## Films that contain oxygen: electron affinity and ionisation energy

Below are electron affinity and ionisation energy for 13 films that contain oxygen. Every value comes from r2SCAN calculations done in VASP 6.6.1.

```
crystal         crystal structure    film  electron affinity (eV)  ionisation energy (eV)
LuVO4(110)               I4_1/amd   7.5 Å                    4.87                    7.88
Lu4S5O(100)                    C2  14.7 Å                    2.91                    5.83
GeO2(001)                P4_12_12  12.6 Å                    5.65                    8.34
LaCuO2(11-20)                R-3m   3.8 Å                    1.50                    4.19
LaY3O6(11-20)                P3m1   3.7 Å                    1.34                    4.66
YCrO3(001)                   Pnma   5.2 Å                    3.32                    4.73
HfSiO4(010)                  Cmmm   9.8 Å                    5.38                    7.04
Cu2O(111)                   Pn-3m   4.8 Å                    4.32                    5.26
La2O3(0001)                 P-3m1   6.0 Å                    1.39                    5.79
NbSi2BiO8(100)              I-4m2   6.8 Å                    4.40                    6.91
HfSnO4(100)                  Cmmm  16.9 Å                    5.73                    7.64
NaCoO2(11-20)                R-3m   7.2 Å                    3.26                    3.65
MgZnO2(010)                  C2/m   7.5 Å                    3.59                    4.91
```

There is a general tendency for a larger electron affinity to come with a higher ionisation energy. Compared with La2O3(0001), YCrO3(001) has a larger electron affinity, 3.32 eV against 1.39 eV, and nevertheless a lower ionisation energy, 4.73 eV against 5.79 eV. The largest electron affinity in the table belongs to HfSnO4(100) (5.73 eV), the smallest electron affinity to LaY3O6(11-20) (1.34 eV). Those that contain lanthanum, 3 in number, average an electron affinity of 1.41 eV. For the other crystals the mean is 4.34 eV.